This table holds calculated values of volume per atom, shear modulus, density and bulk modulus for 9 crystals of two elements. The calculations used r2SCAN+rVV10 and were run in VASP.

```
crystal,volume per atom (Å³),shear modulus (GPa),density (g/cm³),bulk modulus (GPa)
BeBr2 (Ibam),26.1,7.70,3.6,12
GeS (Pnma),21.2,23.13,4.1,30
CrSi2 (I4/mmm),11.6,193.22,5.2,220
YN (rock salt),14.6,130.74,5.9,173
GeTe (Pnma),26.9,26.68,6.2,26
MoSi2 (P6_222),13.3,166.90,6.3,225
AlRh (CsCl type),13.2,108.83,8.2,220
ZrNi3 (Cu3Au type),12.7,68.02,8.7,189
CuPd (CsCl type),13.1,54.12,10.7,182
```

As the bulk modulus grows, the volume per atom tends to fall, though not in every case. An exception appears between MoSi2 (bulk modulus 225 GPa, volume per atom 13.3 Å³) and ZrNi3 (bulk modulus 189 GPa, volume per atom 12.7 Å³). The bulk modulus is higher for MoSi2, but its volume per atom is larger. The volume per atom is largest for GeTe at 26.9 Å³ and smallest for CrSi2 at 11.6 Å³.